# Computed distance to the site's neighbours, maximum gap near the Fermi level and change in volume per atom in point defects in crystals that contain sulfur

The table below lists the distance to the site's neighbours, maximum gap near the Fermi level and change in volume per atom of 13 point defects in crystals that contain sulfur, which I calculated with PBE in the unnamed plane-wave code.

```
crystal       crystal structure                                         defect  mean distance to neighbours (Å)  max. gap near the Fermi level (eV)  change in volume (%)
Zn2SeS                     P3m1  25% I, +1% biaxial strain in the (0001) plane                             2.83                               1.258                 3.712
Zr2Sn2SeS7                   Cm                     Cl-doped, cell of 24 atoms                             2.83                               0.294                 1.647
PbS                   rock salt                     Br-doped, cell of 32 atoms                             3.18                               0.364                 1.506
ZnCdSeS                    P3m1                     Ga-doped, cell of 36 atoms                             2.56                               0.311                 1.248
ZnS                         R3m                     Se-doped, cell of 40 atoms                             2.44                               1.953                 0.794
Pb4Te2SeS                  Fmmm                                       12.5% Cl                             3.29                               0.408                 0.578
NbAu3Se3S                   R3m                     Ta-doped, cell of 32 atoms                             2.47                               0.398                 0.270
TiSn3S8                    R-3m                     Nb-doped, cell of 48 atoms                             2.50                               0.429                -0.130
Zn3CdS4                    P3m1                     Ga-doped, cell of 32 atoms                             2.45                               1.427                -0.298
Ge4Te3S                      Cm                                       4.17% Ga                             2.54                               0.264                -0.402
Ga4GeS8                    C2/m                     As-doped, cell of 39 atoms                             2.50                               0.241                -1.608
Ag2S                       Cmcm                      N-doped, cell of 24 atoms                             2.15                               0.862                -3.608
Mg4ZnHgSe2S4                 Cm                      N-doped, cell of 24 atoms                             2.02                               1.536                -4.717
```

Crystals with a larger distance to the site's neighbours mostly had a larger change in volume per atom as well. Ge4Te3S with 4.17% Ga and Se-doped ZnS did not fit this. The distance to the site's neighbours of Ge4Te3S with 4.17% Ga was larger (2.54 Å against 2.44 Å), but its change in volume per atom was smaller, -0.402 % against 0.794 %.